**Calculated change in volume per atom and distance to the site's neighbours for point defects in crystals that contain aluminium**

The table below lists change in volume per atom and distance to the site's neighbours for 9 point defects in crystals that contain aluminium. All values were calculated with PET-MAD-S 1.6 in UPET.

| crystal | crystal structure | defect | change in volume (%) | mean distance to neighbours (Å) |
|---|---|---|---|---|
| AlGa7P8 | P-4m2 | 6.25% C | -2.984 | 2.02 |
| Al4Sb3As | Amm2 | Zn-doped, cell of 32 atoms | -0.279 | 2.59 |
| Ti4AlN5 | R-3m | 6.67% O | 0.058 | 2.20 |
| AlBP2 | Pm | Si-doped, cell of 24 atoms | 0.683 | 2.23 |
| AlGa2Sb3 | C222_1 | 6.25% Mg | 0.693 | 2.76 |
| AlP | NiAs type | Sn-doped, cell of 72 atoms | 0.839 | 2.62 |
| GaAl3As4 | C2/m | 25% Se, −1.2% biaxial strain in the (11-20) plane | 0.905 | 2.77 |
| ZrAl3 | I4/mmm | 12.5% Y | 1.398 | 2.96 |
| Al4Ga2As5P | Cm | Sn-doped, cell of 36 atoms | 1.599 | 2.57 |

Sn-doped Al4Ga2As5P has the largest change in volume per atom in the table, at 1.599 %. AlGa7P8 with 6.25% C has the smallest, at -2.984 %. Crystals with a larger change in volume per atom mostly have a larger distance to the site's neighbours as well. It is a tendency, not a strict rule.

Sn-doped Al4Ga2As5P and AlGa2Sb3 with 6.25% Mg go against this. Sn-doped Al4Ga2As5P has the larger change in volume per atom, 1.599 % against 0.693 %. Yet its distance to the site's neighbours is smaller, 2.57 Å against 2.76 Å. Another exception is Si-doped AlBP2 compared with Zn-doped Al4Sb3As. Si-doped AlBP2 has the larger change in volume per atom, at 0.683 % against -0.279 %. Its distance to the site's neighbours is nonetheless smaller, at 2.23 Å against 2.59 Å for Zn-doped Al4Sb3As. With 0.683 % and 0.693 %, Si-doped AlBP2 and AlGa2Sb3 with 6.25% Mg are close in change in volume per atom. In distance to the site's neighbours they are not, at 2.23 Å against 2.76 Å.